Below are 15 crystals of two elements with their bulk modulus, shear modulus and Debye temperature. The values come from MEAM calculations run in LAMMPS 22 Jul 2025. The mean atomic mass is taken from the formula of each crystal. It is not a result of the calculations.

| crystal | structure | bulk modulus (GPa) | shear modulus (GPa) | mean atomic mass (u) | elastic Debye temperature (K) |
|---|---|---|---|---|---|
| AlN | NiAs type | 240.3 | 146 | 20 | 985.83 |
| Si5C3 | P-43m | 149.9 | 85 | 22 | 773.33 |
| AlNi | CsCl type | 158.8 | 72 | 43 | 507.00 |
| Co7Ni | Pmm2 | 201.8 | 89 | 59 | 472.56 |
| CoCu | P4/mmm | 173.7 | 79 | 61 | 442.52 |
| MnCo3 | Pmmm | 187.1 | 73 | 58 | 433.62 |
| NiCu | P4/mmm | 165.5 | 71 | 61 | 418.78 |
| Ni3Pd | Pmmn | 186.7 | 76 | 71 | 405.91 |
| MgAl | WC type | 50.2 | 23 | 26 | 403.48 |
| CoCu | WC type | 197.0 | 64 | 61 | 398.60 |
| CoCu3 | Cmcm | 155.9 | 58 | 62 | 378.37 |
| CoPt | WC type | 243.7 | 73 | 127 | 305.68 |
| Cu5Pt | C2/m | 154.9 | 49 | 85 | 300.38 |
| Cu5Pt | P2/m | 155.4 | 48 | 85 | 298.23 |
| FePd3 | I4/mmm | 175.4 | 45 | 94 | 282.05 |

There is a broad trend in the table. A higher shear modulus tends to go with a higher Debye temperature, though not in every case. Compare Ni3Pd with AlNi. With 76 GPa against 72 GPa, Ni3Pd has the higher shear modulus. Its Debye temperature, however, is lower, at 405.91 K against 507.00 K. AlN has the highest shear modulus in the table, 146 GPa. The lowest shear modulus belongs to MgAl, at 23 GPa.